### Calculated values of mean nearest-neighbour distances: crystals that contain sulfur

The table lists the mean nearest-neighbour distances of 8 crystals that contain sulfur, calculated with B3PW91 in VASP 6.6.1. The mean atomic mass column is derived from the formula, not from the calculations.

| crystal | mean atomic mass (u) | mean nearest-neighbour distance (Å) |
|---|---|---|
| Cd2PbS3 (P-3m1) | 88.0 | 2.786 |
| Mg2PbS3 (P-3m1) | 58.7 | 2.689 |
| ZnCd3Te3S (Amm2) | 102.2 | 2.662 |
| InCdSbS (R3m) | 95.3 | 2.632 |
| ZnCd3Te2SeS (Pm) | 96.1 | 2.619 |
| ScCdSbS (R3m) | 77.8 | 2.599 |
| ZnCd3TeSe2S (Amm2) | 90.0 | 2.589 |
| ZnAg2SnS4 (I-42m) | 66.0 | 2.430 |

Of the crystals listed, Cd2PbS3 has the largest mean nearest-neighbour distance (2.786 Å) and ZnAg2SnS4 the smallest (2.430 Å). Within this set, the mean nearest-neighbour distance and the mean atomic mass vary largely independently of each other.